# Computed minimum direct gaps across crystals that contain antimony

This table brings together the minimum direct gaps of 7 crystals that contain antimony. The numbers come from calculations with RPBE in PySCF. We took structures that had already been relaxed with PBE. Unlike the other columns, the mean atomic mass is taken straight from the formula.

```
crystal       structure  mean atomic mass (u)  minimum direct gap (eV)
LiSbSe2              Cm                  71.7                      0.2
Al4GaInSb6         P3m1                  85.3                      0.2
AlInSbP            Pmm2                  73.6                      0.2
AlSb           wurtzite                  74.4                      1.0
Ag6BiSbSe6           R3                 103.7                      1.2
AlSb        zinc blende                  74.4                      1.4
BSb         zinc blende                  66.3                      3.0
```

There is no clear link between the minimum direct gap and the mean atomic mass in these results.